These are my PET-OMat-S results from UPET 0.3.1 for 14 crystals of three elements, listing the minimum optical phonon frequency and transverse speed of sound of each.

```
crystal	min. optical phonon at Γ (cm⁻¹)	transverse speed of sound (km/s)
InBN2 (P-4m2)	239.9	4.100
CaAl2C2 (P-3m1)	195.9	5.916
TaFe2B4 (Immm)	174.7	4.404
WSiGe (P4/nmm)	115.9	3.457
Co6NiIr (P-6m2)	106.8	2.949
MoSi3C4 (P3m1)	101.3	5.142
Al4GaCo5 (P4/mmm)	97.5	3.707
Ca2AlPd2 (Fdd2)	65.7	2.223
NbCo2Mo (Cmmm)	64.9	2.816
Lu3AsSe3 (R3m)	43.4	1.798
ZnSnAs2 (P3m1)	38.6	2.197
CdHgS2 (R3m)	32.7	1.709
TiFePd (Imma)	-36.7	2.818
TiPbN2 (R-3m)	-180.3	3.019
```

I see a tendency for a higher transverse speed of sound to come with a higher minimum optical phonon frequency, with a few entries that don't follow it. I'd point to TiPbN2 and Ca2AlPd2 as one exception. The transverse speed of sound is 3.019 km/s for TiPbN2 and 2.223 km/s for Ca2AlPd2, while the minimum optical phonon frequency is −180.3 cm⁻¹ for TiPbN2 and 65.7 cm⁻¹ for Ca2AlPd2, so the minimum optical phonon frequency of TiPbN2 is lower despite its higher transverse speed of sound. I should point out the negative entries in the table. They are imaginary phonon frequencies, and they show that the structure is not stable in this form.